Work function, density of states near the Fermi level and mean nearest-neighbour distance across films that contain germanium

We ran r2SCAN calculations in the unnamed code on 7 films that contain germanium, and the table shows the resulting work function, density of states near the Fermi level and mean nearest-neighbour distance.

| crystal | crystal structure | film | work function (eV) | DOS within 0.2 eV of the Fermi level (states/eV per atom) | mean nearest-neighbour distance (Å) |
|---|---|---|---|---|---|
| V3GeN(110) | Cmcm | 8.6 Å | 3.87 | 0.79 | 2.031 |
| YGe3(001) | Cmcm | 5.8 Å | 4.10 | 0.56 | 2.604 |
| MoSiGe(110) | I4mm | 11.5 Å | 4.14 | 0.45 | 2.565 |
| Ti2Pt6Si3Ge(100) | – | 8 Å, Ti at the surface | 4.61 | 0.47 | 2.467 |
| NiGe(100) | – | 8 Å, Ge at the surface | 4.79 | 0.49 | 2.345 |
| WGe2(100) | I4/mmm | 5.0 Å | 4.82 | 0.47 | 2.539 |
| PtGe(010) | Pnma | 9.2 Å | 4.95 | 0.42 | 2.464 |

The mean nearest-neighbour distance ranges from 2.031 Å for V3GeN(110) up to 2.604 Å for YGe3(001). No clear trend links the density of states near the Fermi level to the mean nearest-neighbour distance in the data shown here.